Here we look at 7 crystals of two elements. Their density of states near the Fermi level, maximum atomic spin moment and degree of spin polarisation near the Fermi level, given in the table, come from calculations with WC carried out in Quantum ESPRESSO. The crystal structures used here had been relaxed beforehand with another method, r2SCAN. Only the mean atomic mass does not stem from the calculations, since the formula already determines it.

```json
[
  {"crystal": "VO2", "structure": "P4_2/mnm", "DOS within 0.2 eV of the Fermi level (states/eV per atom)": 0.507, "max. spin moment of an atom (μB)": 0.812, "degree of spin polarisation (%)": 91.48, "mean atomic mass (u)": 27.6},
  {"crystal": "NiO", "structure": "rock salt", "DOS within 0.2 eV of the Fermi level (states/eV per atom)": 0.728, "max. spin moment of an atom (μB)": 1.275, "degree of spin polarisation (%)": 7.16, "mean atomic mass (u)": 37.3},
  {"crystal": "MoO2", "structure": "P4_2/mnm", "DOS within 0.2 eV of the Fermi level (states/eV per atom)": 0.435, "max. spin moment of an atom (μB)": 1.064, "degree of spin polarisation (%)": 36.58, "mean atomic mass (u)": 42.6},
  {"crystal": "Co5Pd", "structure": "P-3m1", "DOS within 0.2 eV of the Fermi level (states/eV per atom)": 1.099, "max. spin moment of an atom (μB)": 1.841, "degree of spin polarisation (%)": 71.68, "mean atomic mass (u)": 66.8},
  {"crystal": "InFe", "structure": "P6/mmm", "DOS within 0.2 eV of the Fermi level (states/eV per atom)": 0.758, "max. spin moment of an atom (μB)": 2.227, "degree of spin polarisation (%)": 47.65, "mean atomic mass (u)": 85.3},
  {"crystal": "FeSn", "structure": "P6/mmm", "DOS within 0.2 eV of the Fermi level (states/eV per atom)": 0.773, "max. spin moment of an atom (μB)": 2.159, "degree of spin polarisation (%)": 19.17, "mean atomic mass (u)": 87.3},
  {"crystal": "FeSb", "structure": "P6/mmm", "DOS within 0.2 eV of the Fermi level (states/eV per atom)": 0.860, "max. spin moment of an atom (μB)": 2.383, "degree of spin polarisation (%)": 39.69, "mean atomic mass (u)": 88.8}
]
```

The mean atomic mass and the maximum atomic spin moment tend to rise together: where the mean atomic mass is higher, the maximum atomic spin moment is usually larger too. MoO2 and NiO go against this tendency. MoO2 has the higher mean atomic mass (42.6 u against 37.3 u), yet its maximum atomic spin moment is smaller: 1.064 μB against 1.275 μB.

The 3 crystals that contain oxygen have a mean maximum atomic spin moment of 1.050 μB, while the others average 2.152 μB. The maximum atomic spin moment ranges from 0.812 μB for VO2 up to 2.383 μB for FeSb.